### Calculated lattice parameter c, volume per atom, Young's modulus and elastic constant C33 for crystals of space group P3m1 that contain sulfur

Entries: 9 crystals of space group P3m1 that contain sulfur. For each, lattice parameter c, volume per atom, Young's modulus and elastic constant C33 as calculated with r2SCAN+D3(BJ) (GPAW).

```
crystal,c (Å),volume per atom (Å³),Young's modulus (GPa),C33 (GPa)
ZnHg2Te2S,10.8555,29.45,33.9,91
ZnCd2Te2S,10.7808,29.02,38.3,94
Mg3HgSe2S2,13.4214,24.97,46.0,86
HfSnS4,11.8781,22.76,58.4,34
ZrHfS4,11.8104,22.73,59.0,37
Zn3HgSe2S2,13.1056,22.29,68.9,129
Zn4TeS3,12.8363,21.19,84.8,143
HfTiS4,11.6806,21.03,62.2,41
HfPtS4,11.3016,20.90,67.7,36
```

Range of Young's modulus: from 33.9 GPa for ZnHg2Te2S to 84.8 GPa for Zn4TeS3. Where the volume per atom is larger, the Young's modulus is mostly lower. Exception: Zn3HgSe2S2 has the larger volume per atom (22.29 Å³ vs 21.03 Å³ for HfTiS4), but its Young's modulus is higher (68.9 GPa vs 62.2 GPa). Pair Zn4TeS3/HfTiS4. Volume per atom: 21.19 Å³/21.03 Å³, nearly equal. Young's modulus: 84.8 GPa/62.2 GPa, clearly apart. These calculations do not show whether all of these crystals can be made. Some exist only on paper.